## A table of formation energy and mean nearest-neighbour distance for crystals of space group Pm

The following table collects formation energy and mean nearest-neighbour distance for 15 crystals of space group Pm. These are calculated values, obtained with PBEsol using VASP. We should keep in mind that the mean atomic mass is taken from the formula. It is not a calculated result.

```
crystal,formation energy (eV/atom),mean nearest-neighbour distance (Å),mean atomic mass (u)
CsRbGe2I6,-0.970,2.964,112.50
InAg9AuSn,-0.043,2.882,116.78
ZnHg3Te2Se2,-0.221,2.628,135.04
TiNiMo2Ge8,-0.225,2.547,73.29
GaIn3SbAs2P,-0.167,2.534,89.60
ZrTaW2Si4,-0.345,2.531,94.02
Mg2Cd2TeSeS2,-0.848,2.530,68.02
Zn3HgTe2Se2,-0.422,2.522,101.23
Fe2Ni3Pd3,0.013,2.511,75.88
HfTiV2Si4,-0.613,2.458,55.07
Ga2AsP,-0.351,2.383,61.34
Ni5Pd2PtSi8,-0.596,2.315,57.88
ZrHf2BCN,-1.219,2.299,80.84
Co3NiSi2,-0.560,2.286,48.61
Al5Ga2InAs6N2,-0.397,2.208,54.17
```

Of all the crystals listed, CsRbGe2I6 has the largest mean nearest-neighbour distance, at 2.964 Å. The smallest mean nearest-neighbour distance belongs to Al5Ga2InAs6N2, at 2.208 Å. If we compare the mean nearest-neighbour distance with the mean atomic mass, we see a general tendency for a larger mean nearest-neighbour distance to come with a higher mean atomic mass. TiNiMo2Ge8 and Zn3HgTe2Se2 are one example that goes against this tendency. TiNiMo2Ge8 has the larger mean nearest-neighbour distance (2.547 Å against 2.522 Å), but its mean atomic mass is lower: 73.29 u against 101.23 u.